Crystals of two elements: calculated c-axis product of resistivity and mean free path and Drude plasma energy

This table collects PBE results for the c-axis product of resistivity and mean free path and Drude plasma energy of 10 crystals of two elements. I performed the calculations with VASP. Before these calculations, I relaxed the crystal structures with a different method, PBEsol. The column of mean atomic masses reflects only the composition given by each formula, not the calculations.

```
crystal	structure	c-axis product of resistivity and mean free path (×10⁻¹⁶ Ω m²)	mean atomic mass (u)	Drude plasma energy (eV)
PtRh	P-3m1	5.615	149.00	7.070
HfB2	P6/mmm	23.063	66.70	4.750
TaB2	P6/mmm	5.545	67.52	9.229
VSi2	I4/mmm	13.286	35.70	4.816
Ag2Au	R-3m	11.115	137.57	8.534
IrRu	P-3m1	5.713	146.64	8.003
InAg2	R-3m	9.934	110.19	8.652
ZrB2	P6/mmm	24.663	37.61	4.461
TiB2	P6/mmm	27.440	23.16	3.601
CuPt	R-3m	14.847	129.31	7.089
```

In general, the Drude plasma energy is lower where the c-axis product of resistivity and mean free path is larger, although the trend is not strict. Compare Ag2Au and PtRh. The c-axis product of resistivity and mean free path of Ag2Au is larger (11.115 ×10⁻¹⁶ Ω m² against 5.615 ×10⁻¹⁶ Ω m²), but its Drude plasma energy is higher (8.534 eV against 7.070 eV), contrary to the tendency. TaB2 shows the highest Drude plasma energy in the table, 9.229 eV, while TiB2 shows the lowest, 3.601 eV. Averaged over the 4 crystals that contain boron, the Drude plasma energy is 5.510 eV. The remaining crystals average 7.361 eV. The series TiB2 3.601 eV, ZrB2 4.461 eV, HfB2 4.750 eV shows a steady rise in Drude plasma energy from one member to the next.